# Substitution energy and maximum gap near the Fermi level of point defects in crystals that contain magnesium: calculated values

The following table covers 9 point defects in crystals that contain magnesium. The substitution energy and maximum gap near the Fermi level given there were calculated in the unnamed plane-wave code with r2SCAN.

```
crystal      crystal structure                      defect  substitution energy (eV)  max. gap near the Fermi level (eV)
MgIn4HgS8                F-43m  Zn-doped, cell of 56 atoms                      -1.3                               1.478
La2MgGeO6                  R-3  Al-doped, cell of 40 atoms                      -1.3                               4.821
MgZnO2                    R-3m  Al-doped, cell of 32 atoms                      -1.2                               2.840
Mg3Pb4Se4S3                R3m  Cl-doped, cell of 42 atoms                      -0.3                               0.371
Mg2AlAgTe4               I-42m  Ti-doped, cell of 40 atoms                       0.2                               0.738
Mg2CdSe3                    Cc   I-doped, cell of 36 atoms                       2.1                               2.372
Mg2SeS                     R3m  Br-doped, cell of 32 atoms                       2.2                               3.088
MgCN2                     R-3m  In-doped, cell of 64 atoms                       4.4                               2.510
MgInAg2F7                 Imma  Hg-doped, cell of 44 atoms                       5.1                               1.753
```

In the table, Al-doped La2MgGeO6 has the largest maximum gap near the Fermi level and Cl-doped Mg3Pb4Se4S3 the smallest maximum gap near the Fermi level, with values of 4.821 eV and 0.371 eV respectively. I see no clear relation between the maximum gap near the Fermi level and the substitution energy in this table.

All defects considered here are neutral. Their energies are given for atoms exchanged with the pure elements.